**Table of volume per atom, band gap and density of states near the Fermi level for a set of crystals that contain barium**

For 14 crystals that contain barium, the volume per atom, band gap and density of states near the Fermi level have been calculated with r2SCAN, using the unnamed code. The results are collected in the table below.

| crystal | structure | volume per atom (Å³) | band gap (eV) | DOS within 0.2 eV of the Fermi level (states/eV per atom) |
|---|---|---|---|---|
| Ba3O | P6_3/mcm | 43.624 | 0.0 | 1.30 |
| Ba3Co | Cmmm | 47.356 | 0.0 | 0.94 |
| Ba3C | P6_3/mcm | 48.672 | 0.0 | 0.78 |
| Ba3Ni | Cmmm | 49.331 | 0.0 | 0.78 |
| BaMgGa | P4/nmm | 30.648 | 0.0 | 0.68 |
| BaSi2 | P6/mmm | 25.045 | 0.0 | 0.58 |
| BaMoO3 | cubic perovskite | 13.176 | 0.0 | 0.38 |
| BaSrNb2O6 | P4/mmm | 13.469 | 0.0 | 0.26 |
| BaSrNb2O6 | Fm-3m | 13.481 | 0.0 | 0.25 |
| Ba2ZrNbO6 | P4/mmm | 14.334 | 0.0 | 0.23 |
| KBaV2O6 | Fm-3m | 11.475 | 0.0 | 0.23 |
| Ba2TaRuO6 | P4/mmm | 13.402 | 0.0 | 0.20 |
| BaFeO3 | cubic perovskite | 12.224 | 0.0 | 0.12 |
| Ba2TaSbO6 | P4/mmm | 15.112 | 0.0 | 0.11 |

The table shows a tendency for density of states near the Fermi level and volume per atom to increase together, though not without exceptions. One departure from the trend concerns BaMoO3 and Ba2TaSbO6. With a density of states near the Fermi level of 0.38 states/eV per atom, BaMoO3 lies above Ba2TaSbO6 at 0.11 states/eV per atom, but its volume per atom, 13.176 Å³, is smaller than that of Ba2TaSbO6, 15.112 Å³. At the upper end of the range, Ba3Ni reaches a volume per atom of 49.331 Å³. At the lower end stands KBaV2O6, with 11.475 Å³.